# Computed electron affinity and ionisation energy of sheets that contain selenium

The table below holds calculated values of electron affinity and ionisation energy for 7 sheets that contain selenium. All of them come from PBEsol runs in GPAW with local orbitals. The calculations start from structures already relaxed with r2SCAN.

```
crystal      electron affinity (eV)  ionisation energy (eV)
W2SeS3                         3.82                     5.6
Mo2SeS3                        4.29                     5.8
Bi2Se3                         4.36                     5.5
BiSb3Te3Se3                    4.55                     5.1
Hf4Te5Se3                      4.80                     4.8
GeSn2Se6                       5.30                     5.7
Zr2Se3S                        5.69                     6.4
```

The table reveals no clear link between the electron affinity and the ionisation energy. The 3 crystals that contain sulfur have a mean ionisation energy of 5.9 eV, the others one of 5.3 eV.